Calculated mean nearest-neighbour distance, band gap and density for crystals of three elements

The values in the following table, the mean nearest-neighbour distance, band gap and density of 12 crystals of three elements, were obtained from vdW-DF-cx calculations in SIESTA. The mean atomic mass needs no calculation of the crystal, since it follows from the formula alone.

```
crystal           mean nearest-neighbour distance (Å)  band gap (eV)  density (g/cm³)  mean atomic mass (u)
HfPtSi (Pnma)                                  2.5580            0.0             13.9                   134
ZrHfO4 (P2_1/c)                                2.0870            3.6              7.3                    56
K2PbBi3 (R-3m)                                 3.5228            0.0              7.1                   152
TiWSi4 (Amm2)                                  2.5718            0.0              6.8                    57
GeSn4C (P3m1)                                  2.4531            0.0              5.7                    93
In5Sb4As (R3m)                                 2.7912            0.0              5.5                   114
ZnCdSe2 (P3m1)                                 2.5237            0.8              5.4                    84
Cd2I3Cl (R-3m)                                 2.8737            1.9              5.3                   107
CdZnS2 (P-6m2)                                 2.4029            0.2              4.0                    60
Na2NiO2 (P2_1/m)                               2.0619            0.4              3.7                    27
KBrO3 (R3m)                                    1.9545            3.0              3.4                    33
Na2CO3 (C2/m)                                  1.6884            4.2              2.5                    18
```

Crystals with a larger band gap tend to have a lower mean atomic mass. Cd2I3Cl and TiWSi4 provide a counterexample. The band gap of Cd2I3Cl is larger (1.9 eV against 0.0 eV), but the mean atomic mass of Cd2I3Cl is higher (107 u against 57 u).

Another counterexample follows from comparing ZrHfO4 with Na2NiO2. Although the band gap of ZrHfO4 is larger (3.6 eV against 0.4 eV), the mean atomic mass of ZrHfO4 is higher, with 56 u compared with 27 u for Na2NiO2. Averaged over the 4 crystals that contain oxygen, the band gap comes to 2.8 eV. For the remaining crystals the mean is 0.4 eV.